# Crystals of two elements: density, mean nearest-neighbour distance and minimum direct gap

The following table gives the density, mean nearest-neighbour distance and minimum direct gap of 9 crystals of two elements, as calculated with LAK in VASP. The mean atomic mass given in the table was not a result of the calculations but followed directly from the chemical formula.

\begin{tabular}{lrrrrr}
\hline
crystal & structure & density (g/cm³) & mean nearest-neighbour distance (Å) & mean atomic mass (u) & minimum direct gap (eV) \\
\hline
Si5Ge & P-3m1 & 2.82 & 2.378 & 36 & 1.6 \\
Si5Ge3 & P3m1 & 3.43 & 2.404 & 45 & 0.9 \\
SiGe & Pmma & 3.78 & 2.410 & 50 & 1.1 \\
ZnS & wurtzite & 3.97 & 2.364 & 49 & 3.1 \\
Si3N4 & Fd-3m & 4.02 & 1.805 & 20 & 4.5 \\
TiO2 & Pbcn & 4.21 & 1.898 & 27 & 3.1 \\
RuSb2 & Pnnm & 8.44 & 2.692 & 115 & 0.7 \\
OsS2 & Pa-3 & 9.16 & 2.276 & 85 & 0.8 \\
PtN2 & Pa-3 & 12.76 & 1.648 & 74 & 1.7 \\
\hline
\end{tabular}

The mean nearest-neighbour distance and the minimum direct gap tended to move in opposite directions: where the mean nearest-neighbour distance was larger, the minimum direct gap was usually smaller. An exception to this tendency was Si5Ge: its mean nearest-neighbour distance was larger than that of OsS2 (2.378 Å against 2.276 Å), yet its minimum direct gap was larger (1.6 eV against 0.8 eV).